Calculated change in volume per atom and distance to the site's neighbours of lanthanum-doped crystals

Using VASP with PBEsol, the change in volume per atom and distance to the site's neighbours were calculated for 12 lanthanum-doped crystals, and the table below gives the values.

\begin{tabular}{lrrrr}
\hline
crystal & crystal structure & defect & change in volume (\%) & mean distance to neighbours (Å) \\
\hline
BaFe2As2 & I4/mmm & La-doped, cell of 25 atoms & -2.36 & 3.5897 \\
Sr2ZrHfO6 & I4/m & La-doped, cell of 30 atoms & 0.02 & 2.6794 \\
BaAuAs & P6\_3/mmc & La-doped, cell of 24 atoms & -1.94 & 3.3545 \\
BaB6 & Pm-3m & La-doped, cell of 28 atoms & -2.26 & 3.0929 \\
SrSe & I4/mmm & La-doped, +3\% biaxial strain in the (001) plane, cell of 32 atoms & -0.38 & 3.0683 \\
CdO & wurtzite & La-doped, cell of 36 atoms & 0.78 & 2.2933 \\
ThB6 & Pm-3m & La-doped, cell of 28 atoms & 0.70 & 3.0128 \\
SrCaF4 & R-3m & La-doped, cell of 24 atoms & 4.40 & 2.4387 \\
BaF2 & fluorite & La-doped, cell of 24 atoms & -1.77 & 2.4281 \\
Mg3Zn5O8 & P3m1 & La-doped, cell of 48 atoms & 2.99 & 2.2831 \\
BaCu2S2 & I4/mmm & La-doped, cell of 25 atoms & -2.51 & 3.1231 \\
SrCd2As2 & P-3m1 & La-doped, cell of 30 atoms & 0.06 & 3.0951 \\
\hline
\end{tabular}

Of all the entries, La-doped BaFe2As2 reaches the largest distance to the site's neighbours and La-doped Mg3Zn5O8 the smallest distance to the site's neighbours, at 3.5897 Å and 2.2831 Å respectively. On the whole, a larger change in volume per atom goes with a smaller distance to the site's neighbours in this table. Against this trend, La-doped ThB6 has a larger change in volume per atom than La-doped BaF2 (0.70 % and -1.77 %), but a distance to the site's neighbours that is larger, 3.0128 Å as opposed to 2.4281 Å. Taken on their own, the 3 crystals that contain arsenic give a mean distance to the site's neighbours of 3.3464 Å, against 2.7133 Å for the rest.